**Calculated maximum zone-centre phonon frequency without LO shift, minimum optical phonon frequency, density and mean nearest-neighbour distance of crystals of three elements**

The maximum zone-centre phonon frequency without LO shift, minimum optical phonon frequency, density and mean nearest-neighbour distance of 12 crystals of three elements follow, all computed in MACE 0.3.16 with MACE-MPA-0.

```
crystal            max. phonon at Γ, no LO shift (cm⁻¹)  min. optical phonon at Γ (cm⁻¹)  density (g/cm³)  mean nearest-neighbour distance (Å)
AsPO5 (Cc)                                         1243                             64.0            2.890                                 1.59
ZrNbO4 (P4/nbm)                                     600                             64.9            5.997                                 2.03
LaAgO2 (R-3m)                                       510                             90.2            5.774                                 2.17
SrHfO3 (I4/mcm)                                     787                            -78.8            7.480                                 2.20
Ga5Sb4N (Imm2)                                      478                            -73.0            5.529                                 2.40
CoNi2Ru (Cmmm)                                      242                            100.5            9.707                                 2.55
ZrTiSi2 (Cmmm)                                      336                             61.5            4.950                                 2.62
Al2CuAg (P3m1)                                      285                             70.5            6.043                                 2.65
Ti2AlCo (P4/mmm)                                    391                             74.4            5.230                                 2.68
Ge2SnS3 (P4/mmm)                                    228                           -121.7            4.550                                 2.72
TiTaMo2 (P4mm)                                      254                            117.4           10.544                                 2.75
Zr2HfSe6 (I4/mmm)                                   174                             31.0            6.503                                 2.84
```

A larger mean nearest-neighbour distance mostly comes with a lower maximum zone-centre phonon frequency without LO shift. Exceptions exist, among them Ti2AlCo and CoNi2Ru. The mean nearest-neighbour distance of Ti2AlCo is larger (2.68 Å versus 2.55 Å), while its maximum zone-centre phonon frequency without LO shift is higher (391 cm⁻¹ versus 242 cm⁻¹). Crystals that contain oxygen (4 in the table) average 785 cm⁻¹ in maximum zone-centre phonon frequency without LO shift, against 298 cm⁻¹ for the others.

The table gives imaginary frequencies a minus sign. A structure with such a frequency is not stable in the form shown.